A table of crystals that contain germanium and their net spin moment per atom and volume per atom

Here are 15 crystals that contain germanium with their net spin moment per atom and volume per atom. None of these numbers were measured. They come from PBE calculations run in VASP 6.6.1. The mean atomic mass is bookkeeping. It follows from the formula of each crystal.

| crystal | structure | net moment per atom (μB) | volume per atom (Å³) | mean atomic mass (u) |
|---|---|---|---|---|
| FeAuPd2Ge2 | Pnma | 0.000 | 15.40 | 102 |
| Sr2MnAuGe2 | Pnma | 0.000 | 23.48 | 95 |
| CrPdGe | Pnma | 0.000 | 15.48 | 77 |
| Lu2Co12Ge7 | P-6 | 0.110 | 13.32 | 75 |
| MnMoGe2 | P2_1 | 0.633 | 14.89 | 74 |
| SrFe2Ge2 | Pmmn | 0.000 | 18.41 | 69 |
| SrCo9Ge4 | I4/mcm | 0.517 | 13.32 | 65 |
| Cr4Co4Ge7 | I4/mmm | 0.733 | 13.57 | 63 |
| MgMnGe4 | I4/mcm | 0.067 | 16.97 | 62 |
| Mn4Co11Ge5 | R-3m | 1.198 | 11.72 | 62 |
| Mn4Ga3Co8Ge | R-3m | 1.079 | 11.69 | 61 |
| VNiGe | Pnma | 0.000 | 13.10 | 61 |
| Fe5Si2Ge | Pbam | 0.566 | 11.21 | 51 |
| Cr3GeC | Cmcm | 0.000 | 11.41 | 48 |
| Fe4Si3Ge | R3 | 0.466 | 11.52 | 48 |

Sr2MnAuGe2 has the largest volume per atom in the table, at 23.48 Å³. Fe5Si2Ge has the smallest, at 11.21 Å³. As a rule, the volume per atom goes up with the mean atomic mass. It is a tendency, not a law.

The tendency does not hold for Lu2Co12Ge7 and MgMnGe4. With 75 u against 62 u, Lu2Co12Ge7 has the higher mean atomic mass, but with 13.32 Å³ against 16.97 Å³, its volume per atom is smaller. The 3 crystals that contain strontium have a mean volume per atom of 18.40 Å³. The others average 13.36 Å³. Compare MgMnGe4 and Mn4Ga3Co8Ge. Their mean atomic mass barely differs: 62 u against 61 u. Their volume per atom does: 16.97 Å³ against 11.69 Å³.

The volumes here come from PBE, which usually makes them slightly larger than measured. The densities are therefore slightly too low.